### Calculated band gap and electron affinity of films with (11-20) faces

The values below are calculated, not measured. They give the band gap and electron affinity of 10 films with (11-20) faces, from r2SCAN+D3(BJ) runs in the unnamed plane-wave code.

| crystal | crystal structure | film | band gap (eV) | electron affinity (eV) |
|---|---|---|---|---|
| Al2InAsN2(11-20) | P3m1 | 7.0 Å | 0.372 | 4.4 |
| GaHgSbTe(11-20) | R3m | 11.1 Å | 0.889 | 4.1 |
| MgGeN2(11-20) | P3m1 | 8.1 Å | 1.185 | 3.9 |
| ZnSiN2(11-20) | P3m1 | 13.8 Å | 1.266 | 3.7 |
| GaInS3(11-20) | R3c | 9.5 Å | 1.501 | 5.3 |
| Li5NCl2(11-20) | R-3m | 9.0 Å | 2.042 | 1.5 |
| KYS2(11-20) | R-3m | 10.1 Å | 2.389 | 2.3 |
| InBiO3(11-20) | R3c | 8.8 Å | 2.550 | 3.6 |
| AlN(11-20) | P6_3/mmc | 8.3 Å | 2.600 | 2.3 |
| RbSrCO3F(11-20) | P-6m2 | 10.5 Å | 4.322 | 1.2 |

The band gap ranges from 0.372 eV for Al2InAsN2(11-20) to 4.322 eV for RbSrCO3F(11-20). The band gap and the electron affinity tend to move in opposite ways. A larger band gap usually comes with a smaller electron affinity. Among the departures from this tendency is GaInS3(11-20). Its band gap of 1.501 eV exceeds the 0.889 eV of GaHgSbTe(11-20), whereas its electron affinity (5.3 eV) is larger than the 4.1 eV found for GaHgSbTe(11-20). The same happens with InBiO3(11-20) and Li5NCl2(11-20). Here InBiO3(11-20) has the larger band gap (2.550 eV, while Li5NCl2(11-20) has 2.042 eV). Still, InBiO3(11-20) has the larger electron affinity: 3.6 eV against 1.5 eV.